### Computed density of states near the Fermi level and net spin moment per atom for crystals that contain nickel

Here are 18 crystals that contain nickel. We calculated their density of states near the Fermi level and net spin moment per atom with PBEsol, using FLEUR. Before these runs, the structures had already been relaxed, using PBE. Don't count the mean atomic mass as a result. It comes from the formula alone.

| crystal | DOS within 0.2 eV of the Fermi level (states/eV per atom) | net moment per atom (μB) | mean atomic mass (u) |
|---|---|---|---|
| Co2Ni3O5 (R-3m) | 1.13 | 1.03 | 37.4 |
| MnFeNi3Pt3 (P4mm) | 0.74 | 1.18 | 109.0 |
| FeNi (P4/mmm) | 0.64 | 1.62 | 57.3 |
| MnNi3 (Cu3Au type) | 1.07 | 1.18 | 57.8 |
| Fe2NiPt3 (P2/m) | 0.97 | 1.30 | 125.9 |
| Co3NiCu4 (P4/mmm) | 1.12 | 0.68 | 61.2 |
| Al4CoNi2Pt (I4/mmm) | 0.52 | 0.11 | 59.9 |
| Mn5NiGeSn (Amm2) | 0.88 | 1.11 | 65.6 |
| FeCo2Ni (P4mm) | 0.86 | 1.63 | 58.1 |
| MnFeCo3Ni3 (P-4m2) | 1.14 | 1.46 | 58.0 |
| FeNi6 (C2/m) | 1.29 | 0.93 | 58.3 |
| Fe5NiRh4 (P4/m) | 1.16 | 2.02 | 75.0 |
| FeNi2 (Cmmm) | 0.85 | 1.35 | 57.7 |
| Fe5NiGeSn (Amm2) | 0.70 | 1.45 | 66.2 |
| NiCu2Ru (P4/mmm) | 1.47 | 0.41 | 71.7 |
| Mn2Al4NiHg (Pmmm) | 0.49 | 0.53 | 59.6 |
| Fe6NiPt (P4/mmm) | 0.91 | 2.18 | 73.6 |
| Fe3CoNi2 (C2/m) | 0.90 | 1.76 | 57.3 |

For the density of states near the Fermi level, the two ends are NiCu2Ru at 1.47 states/eV per atom and Mn2Al4NiHg at 0.49 states/eV per atom. What about the density of states near the Fermi level and the mean atomic mass? In this table I don't see a clear link between them.